# Table of maximum gap near the Fermi level and change in volume per atom for point defects in crystals that contain arsenic

The table lists the maximum gap near the Fermi level and change in volume per atom of 11 point defects in crystals that contain arsenic, calculated with PBEsol in VASP.

| crystal | crystal structure | defect | max. gap near the Fermi level (eV) | change in volume (%) |
|---|---|---|---|---|
| Ga3AsP2 | P3m1 | Si-doped, cell of 24 atoms | 1.0 | 0.65 |
| CdSiAs2 | I-42d | Ag-doped, cell of 32 atoms | 0.5 | -0.62 |
| GaAs | zinc blende | Si-doped, cell of 32 atoms | 0.4 | 0.37 |
| BAs | zinc blende | 12.5% Te | 1.0 | 3.80 |
| Mg2AsCl | P3m1 | 11.1% Se, −1.2% biaxial strain in the (0001) plane | 1.1 | 0.81 |
| Al4GaInAs6 | C222 | Sb-doped, cell of 24 atoms | 1.0 | 2.14 |
| In4AsP3 | P-43m | Se-doped, cell of 32 atoms | 0.2 | 1.19 |
| In6AsN5 | R3 | 16.7% Ti | 0.4 | -2.59 |
| Al3InAs3P | Cm | Sn-doped, cell of 32 atoms | 1.0 | 0.31 |
| Ga5InAs3P3 | Cm | 11.1% S | 0.5 | 0.68 |
| Al5InAs6 | Cm | 10% Zn | 1.3 | -0.44 |

Knowing the change in volume per atom of a crystal here says little about its maximum gap near the Fermi level.